Table of formation energy and maximum zone-centre phonon frequency without LO shift for crystals that contain platinum

Using VASP with PBEsol, the formation energy and maximum zone-centre phonon frequency without LO shift were calculated for 13 crystals that contain platinum. The table shows the results. Only the formula is needed for the mean atomic mass, so it does not depend on the calculations.

```json
[
  {"crystal": "YPt2Sn (Heusler)", "mean atomic mass (u)": 149.44, "formation energy (eV/atom)": -0.90, "max. phonon at Γ, no LO shift (cm⁻¹)": 175.46},
  {"crystal": "CuPtSn2 (P-3m1)", "mean atomic mass (u)": 124.01, "formation energy (eV/atom)": -0.35, "max. phonon at Γ, no LO shift (cm⁻¹)": 224.84},
  {"crystal": "Hf4PdPt3Ge4 (P-43m)", "mean atomic mass (u)": 141.34, "formation energy (eV/atom)": -0.94, "max. phonon at Γ, no LO shift (cm⁻¹)": 212.77},
  {"crystal": "Rb2Pt3S4 (Fmmm)", "mean atomic mass (u)": 98.27, "formation energy (eV/atom)": -0.74, "max. phonon at Γ, no LO shift (cm⁻¹)": 390.93},
  {"crystal": "ZnAlPt (half-Heusler)", "mean atomic mass (u)": 95.81, "formation energy (eV/atom)": -0.59, "max. phonon at Γ, no LO shift (cm⁻¹)": 262.51},
  {"crystal": "CoPt (C2/m)", "mean atomic mass (u)": 127.01, "formation energy (eV/atom)": -0.05, "max. phonon at Γ, no LO shift (cm⁻¹)": 240.00},
  {"crystal": "MnPt2Sn (Heusler)", "mean atomic mass (u)": 140.95, "formation energy (eV/atom)": -0.32, "max. phonon at Γ, no LO shift (cm⁻¹)": 178.72},
  {"crystal": "Sr2PtTeO6 (C2/m)", "mean atomic mass (u)": 59.39, "formation energy (eV/atom)": -1.75, "max. phonon at Γ, no LO shift (cm⁻¹)": 647.92},
  {"crystal": "CuPt (WC type)", "mean atomic mass (u)": 129.31, "formation energy (eV/atom)": -0.13, "max. phonon at Γ, no LO shift (cm⁻¹)": 237.05},
  {"crystal": "Na2PtS2 (Immm)", "mean atomic mass (u)": 61.04, "formation energy (eV/atom)": -0.87, "max. phonon at Γ, no LO shift (cm⁻¹)": 354.19},
  {"crystal": "FeCoPt2 (Pmmm)", "mean atomic mass (u)": 126.23, "formation energy (eV/atom)": -0.14, "max. phonon at Γ, no LO shift (cm⁻¹)": 237.90},
  {"crystal": "PdPtSi2 (P2_1/m)", "mean atomic mass (u)": 89.42, "formation energy (eV/atom)": -0.70, "max. phonon at Γ, no LO shift (cm⁻¹)": 393.94},
  {"crystal": "Na2PtI6 (Fm-3m)", "mean atomic mass (u)": 111.38, "formation energy (eV/atom)": -0.75, "max. phonon at Γ, no LO shift (cm⁻¹)": 190.44}
]
```

A higher mean atomic mass mostly goes with a lower maximum zone-centre phonon frequency without LO shift in this table. Against this tendency, CoPt has a higher mean atomic mass than Na2PtI6 (127.01 u against 111.38 u) and still a higher maximum zone-centre phonon frequency without LO shift (240.00 cm⁻¹ against 190.44 cm⁻¹). Averaged over the 3 crystals that contain tin, the maximum zone-centre phonon frequency without LO shift is 193.01 cm⁻¹, compared with 316.76 cm⁻¹ for the rest. For the maximum zone-centre phonon frequency without LO shift, the extremes are Sr2PtTeO6 at 647.92 cm⁻¹ and YPt2Sn at 175.46 cm⁻¹.